The shear modulus, mean nearest-neighbour distance and transverse speed of sound of 10 crystals that contain strontium were calculated with PBEsol in SIESTA 5.4.2 and are gathered in the table that follows.

| crystal | shear modulus (GPa) | mean nearest-neighbour distance (Å) | transverse speed of sound (km/s) |
|---|---|---|---|
| SrCa (Pmma) | 5 | 3.907 | 1.47 |
| BaSrSbCl (P4/mmm) | 18 | 3.274 | 2.01 |
| BaSrPb4 (P2/m) | 16 | 3.184 | 1.41 |
| SrPb2 (CdI2 type) | 15 | 3.182 | 1.35 |
| SrAg2Se2 (P-3m1) | 19 | 2.806 | 1.73 |
| SrSi2 (R-3m) | 43 | 2.704 | 3.63 |
| SrLiN (P4_2/mmc) | 31 | 2.176 | 3.01 |
| Sr4MgZnN4 (Cmmm) | 37 | 2.173 | 2.94 |
| SrCuO2 (P4/mmm) | 75 | 2.115 | 3.58 |
| SrFeO2 (P4/mmm) | 80 | 2.098 | 3.77 |

No crystal here exceeds SrCa in mean nearest-neighbour distance, and none falls below SrFeO2, whose value of 2.098 Å compares with 3.907 Å for SrCa. As a rule, though with exceptions, a crystal whose shear modulus is higher has a smaller mean nearest-neighbour distance. Not every pair follows it, however. For BaSrSbCl the shear modulus is 18 GPa and for SrPb2 it is 15 GPa, so BaSrSbCl has the higher shear modulus, but its mean nearest-neighbour distance of 3.274 Å is larger than the 3.182 Å found for SrPb2.